Each of the 19 crystals of space group P3m1 in the table was calculated with PET-MAD-S 1.6 using UPET, and the columns give their longitudinal speed of sound, elastic constant C13 and elastic constant C12.

\begin{tabular}{lrrr}
\hline
crystal & longitudinal speed of sound (km/s) & C13 (GPa) & C12 (GPa) \\
\hline
Ga5GePb2 & 3.165 & 33 & 39.4 \\
Al2InBi3 & 3.354 & 22 & 27.3 \\
Mg2HgTe2S & 3.562 & 27 & 30.6 \\
Zn2Cd2TeSe2S & 3.835 & 34 & 37.9 \\
Zn5HgTe3S3 & 3.981 & 33 & 40.2 \\
Al2CuAg & 4.916 & 69 & 70.8 \\
Al4Sb2AsP & 5.324 & 30 & 41.2 \\
Al2GaAs3 & 5.345 & 32 & 40.6 \\
InBP2 & 5.987 & 54 & 47.9 \\
Ga2CS & 5.996 & 31 & 62.9 \\
Hf2VCN2 & 6.160 & 131 & 142.6 \\
WMoSiB & 6.431 & 188 & 134.2 \\
Al2GaP2N & 7.345 & 55 & 53.7 \\
Nb2Mo2CN3 & 7.725 & 135 & 157.2 \\
Si11Ge & 7.844 & 36 & 53.7 \\
YScAlN3 & 8.415 & 79 & 123.8 \\
Al3PN2 & 9.151 & 88 & 79.0 \\
Al4PN3 & 9.264 & 100 & 94.2 \\
Si4SnC5 & 9.674 & 59 & 102.5 \\
\hline
\end{tabular}

Crystals with a higher longitudinal speed of sound tend to have a higher elastic constant C12 as well, although the trend is not without exceptions. Al3PN2 and Hf2VCN2 show that the rule can fail. The longitudinal speed of sound is higher for Al3PN2 (9.151 km/s) than for Hf2VCN2 (6.160 km/s), whereas the elastic constant C12 is lower for Al3PN2 (79.0 GPa) than for Hf2VCN2 (142.6 GPa). The highest longitudinal speed of sound in the table belongs to Si4SnC5 (9.674 km/s), the lowest to Ga5GePb2 (3.165 km/s). Taking the 3 crystals that contain tellurium as one group and the rest as another, the mean longitudinal speed of sound comes to 3.793 km/s and 6.631 km/s.

Calculations of this kind cannot tell us whether all of these crystals can actually be made, and some of them exist only on paper.